# Table of band gaps for crystals of space group R3

We look at 11 crystals of space group R3 in this table. The band gaps were calculated with SCAN, using GPAW. Before these calculations, the structures had been relaxed with PBE. No calculation is behind the mean atomic mass. You can read it off the formula.

| crystal | band gap (eV) | mean atomic mass (u) |
|---|---|---|
| Al3InO6 | 4.131 | 29.18 |
| GaIn3Se6 | 0.000 | 88.80 |
| Ga3InO6 | 2.393 | 42.00 |
| Ge7Sn | 0.000 | 78.39 |
| Mn3FeSi4 | 0.000 | 41.62 |
| ScAlGaInO6 | 3.505 | 35.25 |
| Sc2AlGaSe6 | 1.229 | 66.04 |
| Sc2AlGaO6 | 5.082 | 28.26 |
| Al2GaInSe6 | 0.289 | 71.23 |
| Sc2GaInO6 | 3.579 | 37.04 |
| YScAlInO6 | 4.229 | 37.17 |

Crystals with a higher mean atomic mass tend to have a smaller band gap. Take Sc2AlGaSe6 and Mn3FeSi4. The mean atomic mass of Sc2AlGaSe6 is higher, 66.04 u against 41.62 u. But its band gap is larger, 1.229 eV against 0.000 eV. Compare YScAlInO6 with ScAlGaInO6 as well. For YScAlInO6, the mean atomic mass is higher: 37.17 u against 35.25 u. The band gap of YScAlInO6 is larger all the same, with 4.229 eV against 3.505 eV. The 6 crystals that contain oxygen have a mean band gap of 3.820 eV. For the others the mean is 0.304 eV. Ga3InO6 (42.00 u) and Mn3FeSi4 (41.62 u) are nearly level in the mean atomic mass. In the band gap they are clearly apart, at 2.393 eV and 0.000 eV.